Given below: refractive index at 193 nm and refractive index at 589 nm of 8 crystals with the cubic perovskite structure. All values were calculated with r2SCAN (shifted to the G0W0@r2SCAN gap), using VASP 6.6.1.

```
crystal  refractive index at 193 nm  refractive index at 589 nm
RbCdF3                         1.52                       1.433
CsCdF3                         1.62                       1.506
SnPbO3                         2.07                       2.299
PbTiO3                         2.67                       2.633
KCdF3                          1.48                       1.395
PbZrO3                         2.58                       2.560
HfPbO3                         2.69                       2.494
NaCdF3                         1.44                       1.343
```

PbTiO3 has the highest refractive index at 589 nm in the table, 2.633, and NaCdF3 the lowest, 1.343. In most cases, the crystal with the higher refractive index at 193 nm also has the higher refractive index at 589 nm. This does not hold for HfPbO3 and PbTiO3. The refractive index at 193 nm of HfPbO3, 2.69, exceeds the 2.67 of PbTiO3, but the refractive index at 589 nm of HfPbO3 is lower: 2.494 against 2.633. The 4 crystals that contain lead have a mean refractive index at 589 nm of 2.497, the others one of 1.419. In the series NaCdF3 1.343, KCdF3 1.395, RbCdF3 1.433, CsCdF3 1.506, one element moves down its group, and the refractive index at 589 nm rises at each step.